Below you'll find band gaps of 20 crystals that contain oxygen, as calculated with HSE12s in VASP. The crystal structures had been relaxed with r2SCAN before these calculations. Mean atomic masses are taken from the formulas rather than calculated. Whether every crystal here can be made is not something these calculations show. Some are known only on paper.

```
crystal    structure  band gap (eV)  mean atomic mass (u)
LiBO2          I-42d            9.6                 12.44
NaBO2          I-42d            8.6                 16.45
La2ScAlO6        R-3            6.4                 44.58
La2AlInO6        R-3            6.2                 51.56
LaAlO3          R-3c            5.6                 42.78
LiO         P6_3/mmc            4.9                 11.47
KNbO3            R3m            3.9                 36.00
LiAl2AgO4      P-6m2            3.7                 29.10
Fe2O3           R-3c            3.3                 31.94
Hf2N2O        I4/mmm            3.1                 80.20
TaFePb2O6       Pmm2            2.9                 74.72
Zr2N2O        I4/mmm            2.8                 45.29
Al2CuAgO4      P-6m2            2.5                 36.17
WSiO4         I4_1md            2.1                 45.99
Al2AgAuO4      P-6m2            1.6                 52.85
PbO2            Pbcn            0.4                 79.73
ZrO            P-62m            0.0                 53.61
HfNbO4       P-42_1m            0.0                 55.90
HgO        rock salt            0.0                108.29
PbO2            Pa-3            0.0                 79.73
```

Crystals with a larger band gap mostly have a lower mean atomic mass, though not in every case. An exception shows up with La2ScAlO6, whose band gap of 6.4 eV is larger than that of LiAl2AgO4 (3.7 eV). Its mean atomic mass, 44.58 u, is nonetheless higher than the 29.10 u of LiAl2AgO4. Mean band gap: 6.1 eV for the 3 crystals that contain lithium, 2.9 eV for all the others.